# Density and volume per atom for a set of crystals that contain tin

For 10 crystals that contain tin, the density and volume per atom were calculated with PBEsol using SIESTA, and the results are collected in the table below. The column for the mean atomic mass is derived from the formula of each crystal rather than from the calculations.

<table>
<tr><th>crystal</th><th>mean atomic mass (u)</th><th>density (g/cm³)</th><th>volume per atom (Å³)</th></tr>
<tr><td>Zr2GeSnO8 (I-42m)</td><td>41.81</td><td>6.3</td><td>11.036</td></tr>
<tr><td>LaPdRuSn2 (I-4m2)</td><td>116.76</td><td>8.7</td><td>22.167</td></tr>
<tr><td>ZnCdSnO3 (Imm2)</td><td>57.42</td><td>6.1</td><td>15.583</td></tr>
<tr><td>Sn3As4 (P6_3/m)</td><td>93.69</td><td>4.8</td><td>32.562</td></tr>
<tr><td>SnPbTe2 (P4/mmm)</td><td>145.28</td><td>7.4</td><td>32.664</td></tr>
<tr><td>GeSnPb (Imm2)</td><td>132.85</td><td>6.6</td><td>33.294</td></tr>
<tr><td>Ag12Sn3Sb (Pmm2)</td><td>110.77</td><td>10.1</td><td>18.299</td></tr>
<tr><td>CuAgAu2Sn2 (Cmcm)</td><td>133.80</td><td>11.8</td><td>18.798</td></tr>
<tr><td>Si4SnC3 (Pm)</td><td>33.39</td><td>4.1</td><td>13.602</td></tr>
<tr><td>ZnAg2SnS4 (I-42m)</td><td>66.01</td><td>4.9</td><td>22.366</td></tr>
</table>

As a general tendency, rather than a rule, the crystals with a higher mean atomic mass are also those with a larger volume per atom. The tendency does not hold for CuAgAu2Sn2 and Sn3As4. The mean atomic mass is 133.80 u for CuAgAu2Sn2 and 93.69 u for Sn3As4, but the volume per atom of CuAgAu2Sn2, 18.798 Å³, is smaller than the 32.562 Å³ of Sn3As4. In mean atomic mass, GeSnPb and CuAgAu2Sn2 are almost equal, at 132.85 u and 133.80 u. In volume per atom, by contrast, they differ distinctly, at 33.294 Å³ and 18.798 Å³. Whether each of these crystals can actually be prepared is not determined by calculations of this type, and several exist only on paper.